Crystals of space group Pmn2_1 that contain arsenic: lattice parameter c, volume per atom and lattice parameter b

The table lists the lattice parameter c, volume per atom and lattice parameter b of 6 crystals of space group Pmn2_1 that contain arsenic, calculated with PBE in Quantum ESPRESSO.

| crystal | c (Å) | volume per atom (Å³) | b (Å) |
|---|---|---|---|
| GaAlAs2 | 5.73 | 23.663 | 8.1269 |
| ScAlAsP | 5.75 | 23.007 | 7.7601 |
| Cu3AsS4 | 6.19 | 18.717 | 6.4784 |
| TiAlPdAs | 6.55 | 17.125 | 5.8283 |
| FeSbAs | 6.28 | 17.770 | 5.5684 |
| MnCoAs2 | 5.98 | 13.903 | 5.3834 |

As a rule, a larger volume per atom goes with a smaller lattice parameter c, though the pattern is not strict. FeSbAs and MnCoAs2 go against this tendency. The volume per atom of FeSbAs is larger (17.770 Å³ against 13.903 Å³), while its lattice parameter c is larger: 6.28 Å against 5.98 Å. The lattice parameter c ranges from 5.73 Å for GaAlAs2 to 6.55 Å for TiAlPdAs.

Measured volumes are usually slightly smaller than those from PBE, and measured densities correspondingly slightly higher.